**Ionisation energy and band gap of films that contain titanium**

The table below covers 6 films that contain titanium. The ionisation energy and band gap in it were calculated with PBE, using GPAW. Just so it's clear, the relaxation of the structures was done earlier, with PBEsol.

```
crystal       crystal structure                    film  ionisation energy (eV)  band gap (eV)
TiGe2O6(001)                 C2                  11.6 Å                    8.28           3.52
ZrTiO4(100)               I-4m2                   3.9 Å                    7.15           3.51
TiO2(100)                rutile                   4.6 Å                    7.95           3.20
HfTiO4(001)                P2/c                   7.6 Å                    6.00           2.18
TiGeO4(100)              Pmn2_1                   7.3 Å                    6.06           1.68
Ti2SeO3(001)                  –  9 Å, Se at the surface                    6.64           1.67
```

For band gap, the two ends are TiGe2O6(001) at 3.52 eV and Ti2SeO3(001) at 1.67 eV. A crystal with a larger band gap here usually also has a higher ionisation energy, though it isn't a strict rule. Not every crystal fits, though. HfTiO4(001) has a band gap of 2.18 eV against 1.67 eV for Ti2SeO3(001), but its ionisation energy, at 6.00 eV, is lower than the 6.64 eV of Ti2SeO3(001).